Here we report calculated outward shift of the neighbours and maximum shift of a host atom for 10 point defects in crystals that contain tungsten. All values come from PET-MAD-S 1.6 calculations run in UPET 0.3.1.

| crystal | crystal structure | defect | mean outward shift of neighbours (Å) | max. shift of a host atom (Å) |
|---|---|---|---|---|
| NbWB4 | P-6m2 | B vacancy (site 5 of 6), cell of 47 atoms | -0.09 | 0.09 |
| W3Si5Ge | Cm | Si vacancy (site 3 of 5), cell of 26 atoms | -0.04 | 0.19 |
| NbWMoSi6 | Fmm2 | Si vacancy (next to 3 Mo, 1 Nb, 5 Si and 1 W), cell of 26 atoms | -0.02 | 0.14 |
| TaW3 | Fm-3m | W-on-Ta antisite, cell of 32 atoms | -0.01 | 0.01 |
| TaWMo2Si8 | Pmmm | Si vacancy (next to 4 Mo, 5 Si and 1 Ta), cell of 23 atoms | -0.01 | 0.16 |
| Al5W | P6_322 | W vacancy, cell of 35 atoms | 0.00 | 0.06 |
| WSeS | – | Se-on-S antisite, sheet, cell of 36 atoms | 0.01 | 0.05 |
| Ta2WMoP4 | Amm2 | P vacancy (next to 1 Mo, 4 Ta and 1 W), cell of 23 atoms | 0.01 | 0.07 |
| TaNbW2S8 | – | W vacancy, sheet, cell of 35 atoms | 0.14 | 0.16 |
| WSi4C5 | R3m | Si vacancy (site 2 of 4), cell of 39 atoms | 0.22 | 0.24 |

Looking at the maximum shift of a host atom, the largest value belongs to the Si vacancy in WSi4C5 (0.24 Å) and the smallest to the W-on-Ta antisite in TaW3 (0.01 Å). The outward shift of the neighbours and the maximum shift of a host atom vary largely independently of each other across the table. The mean maximum shift of a host atom is 0.18 Å among the 4 entries that contain silicon and 0.07 Å among those that do not.